Using VASP 6.6.1 and r2SCAN, I worked out the maximum atomic spin moments of 13 crystals that contain vanadium. The results are gathered in the table. The structures themselves come from an earlier relaxation with PBE+U. The mean atomic mass in the table follows from the formula alone, not from any calculation. A calculation of this kind cannot settle whether every crystal here can be made, and a few of them exist only on paper.

| crystal | structure | max. spin moment of an atom (μB) | mean atomic mass (u) |
|---|---|---|---|
| VFeF6 | P4_2/mcm | 4.22 | 28 |
| VMn6HgO12 | P-1 | 3.87 | 39 |
| V2HgO4 | I4_1/a | 1.85 | 52 |
| NaVSe2O8 | C2/m | 1.82 | 30 |
| VTlMo2O8 | P-3m1 | 1.75 | 48 |
| NaLa4VO8 | Cmmm | 1.72 | 54 |
| K3V8O17 | Cm | 1.70 | 28 |
| K2NaV6O13 | C2/m | 1.34 | 28 |
| ScNbVO6 | P-1 | 1.00 | 32 |
| La2VZnO6 | R-3 | 0.95 | 49 |
| Ba5V4AgO15 | R-3m | 0.55 | 50 |
| YMg2VO6 | Cmcm | 0.00 | 28 |
| VAuO4 | C2/c | 0.00 | 52 |

Knowing the maximum atomic spin moment of a crystal in this table does not help much in guessing its mean atomic mass.